We ran PBEsol calculations in VASP for 16 crystals that contain iron, and the table shows the resulting density and Drude plasma energy.

| crystal | structure | density (g/cm³) | Drude plasma energy (eV) |
|---|---|---|---|
| FeNiPt2 | P4/mmm | 15.896 | 6.05 |
| Fe2CoPt | I4/mmm | 12.509 | 5.85 |
| FeRu | WC type | 11.091 | 7.43 |
| FeCoPd2 | Pmmm | 10.504 | 5.96 |
| FeRh | CsCl type | 10.122 | 5.91 |
| FeCo | P-3m1 | 9.552 | 5.99 |
| FeCo2Ni | P-6m2 | 9.154 | 5.45 |
| FeCoNi2 | Pmmm | 9.103 | 6.04 |
| FeNi | WC type | 8.858 | 5.66 |
| GaFe3 | Fm-3m | 8.665 | 4.13 |
| FeNi | CsCl type | 8.625 | 6.79 |
| Fe3Si | Fm-3m | 7.674 | 3.88 |
| LaFeGe3 | I4mm | 7.496 | 3.17 |
| TiFeSb | half-Heusler | 7.397 | 2.80 |
| AlFe2B2 | Cmmm | 5.983 | 3.85 |
| BaFe2P2 | I4/mmm | 5.955 | 3.00 |

If you sort by Drude plasma energy, FeRu comes out on top with 7.43 eV, while TiFeSb sits at the bottom with 2.80 eV. Crystals with a higher density tend to have a higher Drude plasma energy as well, though not in every case.

One exception is Fe2CoPt. Its density is higher than that of FeNi (CsCl type) (12.509 g/cm³ against 8.625 g/cm³), yet its Drude plasma energy is lower (5.85 eV against 6.79 eV). GaFe3 and FeNi (CsCl type) have nearly the same density (8.665 g/cm³ and 8.625 g/cm³), but their Drude plasma energies clearly differ: 4.13 eV against 6.79 eV.